Below are surface energy and mean nearest-neighbour distance of 13 films with (100) faces that contain carbon. They come from PET-OMat-S calculations run in UPET.

```json
[
  {"crystal": "Ti2SiC(100)", "crystal structure": "Pmn2_1", "film": "4.5 Å", "surface energy (J/m²)": 2.15, "mean nearest-neighbour distance (Å)": 2.124},
  {"crystal": "Nb2CN(100)", "crystal structure": "C2/m", "film": "13.4 Å", "surface energy (J/m²)": 1.07, "mean nearest-neighbour distance (Å)": 2.166},
  {"crystal": "Nb4V2C3N3(100)", "crystal structure": "C2/m", "film": "4.6 Å", "surface energy (J/m²)": 2.30, "mean nearest-neighbour distance (Å)": 2.061},
  {"crystal": "Si4C(100)", "crystal structure": "I-4m2", "film": "3.5 Å", "surface energy (J/m²)": 0.95, "mean nearest-neighbour distance (Å)": 2.031},
  {"crystal": "Ti4CN(100)", "crystal structure": "I-4m2", "film": "4.2 Å", "surface energy (J/m²)": 1.83, "mean nearest-neighbour distance (Å)": 2.079},
  {"crystal": "Hf4CN2(100)", "crystal structure": "I4/mmm", "film": "6.7 Å", "surface energy (J/m²)": 1.59, "mean nearest-neighbour distance (Å)": 2.221},
  {"crystal": "Nb3CN2(100)", "crystal structure": "C2/m", "film": "9.4 Å", "surface energy (J/m²)": 2.58, "mean nearest-neighbour distance (Å)": 2.135},
  {"crystal": "Si3Pb2C5(100)", "crystal structure": "C2", "film": "15.0 Å", "surface energy (J/m²)": 1.39, "mean nearest-neighbour distance (Å)": 1.930},
  {"crystal": "Si2C(100)", "crystal structure": "Imm2", "film": "4.8 Å", "surface energy (J/m²)": 1.78, "mean nearest-neighbour distance (Å)": 1.931},
  {"crystal": "Ti3CN2(100)", "crystal structure": "C2/m", "film": "13.5 Å", "surface energy (J/m²)": 3.14, "mean nearest-neighbour distance (Å)": 2.074},
  {"crystal": "LuNi2B2C(100)", "crystal structure": "I4/mmm", "film": "3.4 Å", "surface energy (J/m²)": 2.06, "mean nearest-neighbour distance (Å)": 1.788},
  {"crystal": "Ge3C(100)", "crystal structure": "P-4m2", "film": "9.1 Å", "surface energy (J/m²)": 0.79, "mean nearest-neighbour distance (Å)": 2.157},
  {"crystal": "Si3Ge2C(100)", "crystal structure": "I-4m2", "film": "7.3 Å", "surface energy (J/m²)": 0.96, "mean nearest-neighbour distance (Å)": 2.155}
]
```

Of all entries, Hf4CN2(100) has the largest mean nearest-neighbour distance (2.221 Å). LuNi2B2C(100) has the smallest (1.788 Å). Between the surface energy and the mean nearest-neighbour distance, this table shows no clear connection.